The values below are calculated, not measured. They give the effective electron mass and effective hole mass of 6 sheets that contain tellurium, from PBEsol+D3(BJ) runs in GPAW. The crystal structures were relaxed beforehand with PBE+D3(BJ).

| crystal | form | electron mass (mₑ) | hole mass (mₑ) |
|---|---|---|---|
| InTe | 2 layers | 0.12 | 1.070 |
| TeO2 | single layer | 0.46 | 0.675 |
| Sb2Te2O | single layer | 0.78 | 0.506 |
| Bi2Sb4Te3Se6 | 2 layers | 0.10 | 0.312 |
| BiSbTe2Se | 2 layers | 0.08 | 0.257 |
| Bi2Sb4Te6Se3 | 2 layers | 0.09 | 0.246 |

- The table shows a trend. When the effective electron mass is larger, the effective hole mass is mostly larger too.
- Compare Sb2Te2O and InTe: effective electron mass 0.78 mₑ and 0.12 mₑ, effective hole mass 0.506 mₑ and 1.070 mₑ. Here the crystal with the larger effective electron mass has the smaller effective hole mass, against the trend.
- Of the crystals here, 3 contain selenium. For them the mean effective hole mass is 0.272 mₑ, against 0.750 mₑ for the others.